# Mean nearest-neighbour distance and basal-plane Drude plasma energy of crystals that contain copper, computed values

For 13 crystals that contain copper, the mean nearest-neighbour distance and basal-plane Drude plasma energy given here were obtained from PBEsol calculations carried out with VASP. Unlike the other columns, the mean atomic mass is derived from the formula rather than calculated.

```
crystal,structure,mean atomic mass (u),mean nearest-neighbour distance (Å),basal-plane Drude plasma energy (eV)
InCuAuSn,P3m1,123.5,2.6628,7.797
NiCu2Pt,R-3m,95.2,2.5043,6.518
CuAgRu,P3m1,90.8,2.6150,6.850
SrZnCuGe2,I-4m2,72.4,2.6573,5.031
Cu4Mo,I4/m,70.0,2.4908,3.014
Al3NiCuIr,P4mm,65.9,2.5278,4.980
CaCu2Ge2,I4/mmm,62.5,2.5645,5.405
CoCu3,R-3m,62.4,2.4888,6.794
Al2CuRu,P4/mmm,54.6,2.5617,5.853
AlCoCu2,P4mm,53.3,2.4253,4.716
AlCu2,P4/nmm,51.4,2.4608,9.764
ZnCu2P2,I4/mmm,50.9,2.3871,6.563
NaCu2,P6/mmm,50.0,2.5504,7.112
```

At one end of the range stands AlCu2, whose basal-plane Drude plasma energy of 9.764 eV is the highest in the table, and at the other end Cu4Mo, with 3.014 eV. Across these entries, the basal-plane Drude plasma energy does not follow the mean nearest-neighbour distance in any recognizable way.